# Crystals that contain cadmium: calculated band gaps

For 14 crystals that contain cadmium we collect here the band gaps, obtained from calculations with HSE06@PBE in GPAW 26.7.0. All structures were first relaxed with PBE and then used as they were. The mean atomic mass is included for reference. It comes from the formula, not from the calculations.

```
crystal        structure  band gap (eV)  mean atomic mass (u)
Zn2CdSe3            P3m1           1.55                 80.01
Cd2SeS               R3m           1.42                 83.96
Mg5Cd3Se3S5           Cm           2.73                 53.50
Zn2CdSnO4             Pm           0.82                 53.23
Cd2Sb2O7           Fd-3m           1.85                 52.76
ZnCd2Se2S             Cm           1.63                 80.03
Mg3Cd3Te2SeS3       P31m           1.79                 70.04
ZnCd3S4             P3m1           2.09                 66.36
CdHOF             P6_3mc           3.82                 37.10
Zn3CdTe3S             Pm           1.51                 90.43
ZnCd5SeS5           P3m1           1.54                 72.23
CdS2                Pa-3           2.07                 58.84
Cd2Pb8Te5S5           Cm           1.20                134.04
Cd4SiGeSn2O12        R-3           2.46                 48.99
```

On the whole, the band gap is smaller in crystals whose mean atomic mass is higher, although not in every case. The tendency breaks down for ZnCd2Se2S and Zn2CdSnO4: ZnCd2Se2S has the higher mean atomic mass of the two (80.03 u against 53.23 u), yet its band gap (1.63 eV) is larger than that of Zn2CdSnO4 (0.82 eV). Although Mg5Cd3Se3S5 and Zn2CdSnO4 share nearly the same mean atomic mass (53.50 u versus 53.23 u), they differ clearly in band gap, at 2.73 eV and 0.82 eV.